Computed values of outward shift of the neighbours, defect formation energy, maximum shift of a host atom and maximum atomic spin moment in point defects in crystals that contain magnesium

VASP was used with r2SCAN to calculate outward shift of the neighbours, defect formation energy, maximum shift of a host atom and maximum atomic spin moment. The calculations cover 10 point defects in crystals that contain magnesium. The table below gives the results.

| crystal | crystal structure | defect | mean outward shift of neighbours (Å) | defect formation energy (eV) | max. shift of a host atom (Å) | max. spin moment of an atom (μB) |
|---|---|---|---|---|---|---|
| Mg2TiSiO6 | R3 | Ti vacancy, cell of 39 atoms | 0.2 | 15.03 | 0.316 | 0.59 |
| MgV2O6 | C2/m | O vacancy (3-fold site), cell of 26 atoms | 0.1 | 4.47 | 0.264 | 1.53 |
| MgZn3O4 | P3m1 | Zn vacancy (site 1 of 3), cell of 31 atoms | 0.2 | 6.14 | 0.257 | 0.39 |
| MgIn2O4 | spinel | In vacancy, cell of 27 atoms | 0.2 | 8.93 | 0.247 | 0.42 |
| Mg4HfTiO8 | P222_1 | Mg vacancy (site 2 of 3), cell of 27 atoms | 0.2 | 9.26 | 0.246 | 0.50 |
| Mg2AlIN2 | I-4m2 | I vacancy, cell of 29 atoms | −0.2 | 1.96 | 0.238 | 0.03 |
| Mg4SiSnO8 | F-43m | Mg vacancy, cell of 27 atoms | 0.1 | 9.34 | 0.233 | 0.46 |
| MgZnO2 | R3m | Mg vacancy, cell of 27 atoms | 0.2 | 9.06 | 0.227 | 0.39 |
| MgAl4CdO8 | F-43m | Mg-on-Al antisite, cell of 28 atoms | 0.1 | 3.37 | 0.164 | 0.16 |
| Mg4SiGeO8 | P3m1 | Mg vacancy (site 2 of 2), cell of 27 atoms | 0.1 | 11.11 | 0.082 | 0.33 |

The maximum atomic spin moment is largest for the O vacancy in MgV2O6 (1.53 μB) and smallest for the I vacancy in Mg2AlIN2 (0.03 μB). As a rule, the maximum atomic spin moment is larger in crystals whose maximum shift of a host atom is larger. The tendency does not hold for every pair. For the Zn vacancy in MgZn3O4, the maximum shift of a host atom is larger than for the Mg vacancy in Mg4SiSnO8 (0.257 Å and 0.233 Å), but the maximum atomic spin moment is smaller (0.39 μB and 0.46 μB). A further exception concerns the I vacancy in Mg2AlIN2 and the Mg vacancy in MgZnO2. Of the two, the I vacancy in Mg2AlIN2 has the larger maximum shift of a host atom: 0.238 Å compared with 0.227 Å. Yet the maximum atomic spin moment of the I vacancy in Mg2AlIN2 is smaller than that of the Mg vacancy in MgZnO2: 0.03 μB compared with 0.39 μB. The defects are neutral. Their energies refer to atoms exchanged with the pure elements.